For 11 crystals of three elements, the table gives the Fermi velocity and formation energy as calculated with PBEsol in the unnamed plane-wave code.

```
crystal	structure	mean Fermi velocity (×10⁵ m/s)	formation energy (eV/atom)
NiCu2Bi	Heusler	6.057	0.31
Au2PCl	R3m	5.651	0.04
TiAlCu2	Heusler	5.055	-0.33
Ni2TeSe	P-6m2	4.342	-0.23
NiPtMo	Imm2	4.234	-0.27
HfMoAs2	Imm2	3.184	-0.67
Co2CuAg	Cm	2.891	0.32
TaRu2W	Heusler	2.705	0.09
CdSiN2	R-3m	2.523	0.41
HfMnN2	P3m1	2.338	-1.02
TiPtSi	half-Heusler	1.877	-0.64
```

Here the Fermi velocity gives no clear guide to the formation energy. NiCu2Bi has the highest Fermi velocity in the table, 6.057 ×10⁵ m/s, and TiPtSi has the lowest Fermi velocity, 1.877 ×10⁵ m/s.